Here are 8 crystals that contain gallium with their mean nearest-neighbour distance and density. None of these numbers were measured. They come from MACE-MPA-0 calculations run in MACE. The mean atomic mass is simply worked out from the chemical formula, not from the calculations.

| crystal | mean nearest-neighbour distance (Å) | density (g/cm³) | mean atomic mass (u) |
|---|---|---|---|
| Sc4GaIn2N7 (I4mm) | 2.1864 | 5.830 | 41.2 |
| ScGa2InO6 (Imm2) | 2.0003 | 5.613 | 39.5 |
| GaIn2Sb3 (I-4m2) | 2.7824 | 5.424 | 110.8 |
| Ga4GeO8 (C2/m) | 1.8739 | 5.418 | 36.9 |
| Al2GaN3 (Pmmn) | 2.0411 | 5.217 | 27.6 |
| Y2AlGaN4 (P3m1) | 2.0438 | 4.650 | 41.3 |
| AlGaIn2AsP3 (Amm2) | 2.4581 | 4.227 | 61.8 |
| LiGaO2 (R3m) | 1.8573 | 3.999 | 27.2 |

In most cases, the crystal with the larger mean nearest-neighbour distance also has the higher mean atomic mass. Sc4GaIn2N7 and Y2AlGaN4 go against the trend. The mean nearest-neighbour distance is 2.1864 Å for Sc4GaIn2N7 and 2.0438 Å for Y2AlGaN4. But the mean atomic mass is 41.2 u for Sc4GaIn2N7 and 41.3 u for Y2AlGaN4, so it is lower for Sc4GaIn2N7.